### Films with (11-20) faces: surface energy and mean nearest-neighbour distance

For 11 films with (11-20) faces, the table gives surface energy and mean nearest-neighbour distance as calculated with PET-OMat-S in UPET.

| crystal | crystal structure | film | surface energy (J/m²) | mean nearest-neighbour distance (Å) |
|---|---|---|---|---|
| Sc2BiP(11-20) | P6_3/mmc | 7.6 Å | 1.0 | 2.66 |
| GaAlSb2(11-20) | R3m | 6.6 Å | 0.5 | 2.68 |
| CdPbTe2(11-20) | R-3m | 11.2 Å | 0.2 | 2.97 |
| NaScO2(11-20) | R-3m | 4.7 Å | 1.6 | 2.13 |
| GaBN2(11-20) | R3m | 4.3 Å | 1.1 | 1.59 |
| Pb5SeS4(11-20) | R-3m | 8.4 Å | 0.2 | 2.77 |
| Co2NiSi6(11-20) | P-3m1 | 7.6 Å | 1.5 | 2.30 |
| FeCo(11-20) | R-3m | 3.7 Å | 2.4 | 2.36 |
| GaInP2(11-20) | P3m1 | 8.0 Å | 0.5 | 2.41 |
| GaIn2N3(11-20) | P3m1 | 3.4 Å | 1.0 | 1.96 |
| Ga2AuBi3(11-20) | P6/mmm | 5.4 Å | 0.2 | 2.88 |

Crystals with a larger mean nearest-neighbour distance mostly have a lower surface energy. Exceptions exist. For FeCo(11-20), the mean nearest-neighbour distance is 2.36 Å and the surface energy 2.4 J/m², for GaBN2(11-20) they are 1.59 Å and 1.1 J/m², so the mean nearest-neighbour distance of FeCo(11-20) is larger while its surface energy is higher. The mean nearest-neighbour distance is largest for CdPbTe2(11-20) and smallest for GaBN2(11-20), at 2.97 Å and 1.59 Å.